## Defect formation energy and outward shift of the neighbours of point defects in crystals that contain thallium: calculated values

The table below gives the defect formation energy and outward shift of the neighbours of 10 point defects in crystals that contain thallium, calculated with PBEsol in VASP 6.6.1.

```
crystal     crystal structure                                            defect  defect formation energy (eV)  mean outward shift of neighbours (Å)
TlAuP2                    R3m                      Au vacancy, cell of 27 atoms                        -0.796                                  -0.7
YTlS2                    R-3m                Y-on-Tl antisite, cell of 28 atoms                        -0.648                                  -0.2
AlTlSeS                   R3m                Se-on-S antisite, cell of 28 atoms                         0.248                                   0.1
Y3TlC                   Pm-3m                       C vacancy, cell of 39 atoms                         1.327                                   0.1
Tl2Pt10AsP               Pmmm  P-on-Pt antisite (site 4 of 5), cell of 28 atoms                         1.592                                   0.2
GaTlAsP                   R3m               As-on-Ga antisite, cell of 28 atoms                         1.778                                   0.1
TlNi2S2                I4/mmm               Tl-on-Ni antisite, cell of 25 atoms                         2.290                                   0.5
ZnTl2GeSe4              I-42m                      Zn vacancy, cell of 31 atoms                         2.579                                   0.2
Y3TlP4                  Pm-3m         P vacancy (next to 6 Y), cell of 31 atoms                         3.065                                   0.1
AlTlF4                 I4/mcm                      Al vacancy, cell of 23 atoms                        13.494                                   0.2
```

There is a general tendency for the outward shift of the neighbours to be larger where the defect formation energy is higher. This does not hold for the P vacancy in Y3TlP4 and the P-on-Pt antisite in Tl2Pt10AsP. The defect formation energy of the P vacancy in Y3TlP4 is higher, at 3.065 eV against 1.592 eV, but its outward shift of the neighbours is smaller, at 0.1 Å against 0.2 Å. Of the crystals in the table, the Al vacancy in AlTlF4 has the highest defect formation energy, at 13.494 eV, and the Au vacancy in TlAuP2 has the lowest defect formation energy, at -0.796 eV.

All defects considered here are neutral. Their energies are given for atoms exchanged with the pure elements.